Table of substitution energy, distance to the site's neighbours and change in volume per atom for cadmium-doped crystals

For 18 cadmium-doped crystals, the substitution energy, distance to the site's neighbours and change in volume per atom were calculated with r2SCAN+rVV10, using the unnamed plane-wave code, and the results are collected in the following table.

| crystal | crystal structure | defect | substitution energy (eV) | mean distance to neighbours (Å) | change in volume (%) |
|---|---|---|---|---|---|
| SrTiO3 | I4/mcm | Cd-doped, cell of 40 atoms | 10.84 | 2.120 | 2.65 |
| YScGaN3 | P3m1 | Cd-doped, cell of 24 atoms | 6.45 | 2.359 | 1.27 |
| Ta2Si | I4/mcm | Cd-doped, cell of 24 atoms | 2.51 | 3.036 | 0.62 |
| Ga2S3 | Cc | Cd-doped, cell of 30 atoms | 1.48 | 2.499 | 1.48 |
| MgSe | zinc blende | Cd-doped, cell of 54 atoms | 1.47 | 2.640 | 0.31 |
| Ga3InP4 | Amm2 | Cd-doped, cell of 32 atoms | 1.21 | 2.484 | -0.30 |
| AlAs | NiAs type | Cd-doped, cell of 48 atoms | 1.19 | 2.747 | 1.19 |
| Ga6P5N | Cm | Cd-doped, cell of 36 atoms | 1.07 | 2.323 | 1.13 |
| ZnO | rock salt | Cd-doped, cell of 32 atoms | 1.07 | 2.248 | 2.25 |
| ZrZn2 | cubic Laves | Cd-doped, cell of 24 atoms | 0.61 | 2.654 | 1.79 |
| Cu2ZnSnS4 | I-42m | Cd-doped, cell of 40 atoms | 0.43 | 2.511 | 2.59 |
| PbTe | rock salt | Cd-doped, cell of 32 atoms | 0.39 | 3.122 | -1.17 |
| CuInS2 | P-4m2 | Cd-doped, cell of 32 atoms | 0.38 | 2.514 | -0.06 |
| CaLiSn | P-6m2 | Cd-doped, cell of 36 atoms | -0.17 | 2.860 | 0.16 |
| BiSb5Te6Se3 | Cm | Cd-doped, cell of 30 atoms | -0.29 | 2.951 | -1.43 |
| GeSb4Te6S | P-3m1 | Cd-doped, cell of 48 atoms | -0.39 | 3.038 | -1.16 |
| GeSb4Te7 | P-3m1 | Cd-doped, cell of 48 atoms | -0.47 | 3.048 | -1.52 |
| Ge2Sb2Te5 | P-3m1 | Cd-doped, cell of 36 atoms | -0.67 | 2.821 | 0.54 |

The change in volume per atom and the distance to the site's neighbours tend to move in opposite directions: where the change in volume per atom is larger, the distance to the site's neighbours is usually smaller. Compare Cd-doped AlAs with Cd-doped Ga3InP4. The change in volume per atom is larger for Cd-doped AlAs (1.19 %, against -0.30 %), while the distance to the site's neighbours of Cd-doped AlAs is larger (2.747 Å, against 2.484 Å). Only neutral defects are treated, and the exchange of atoms is taken with respect to the pure elements.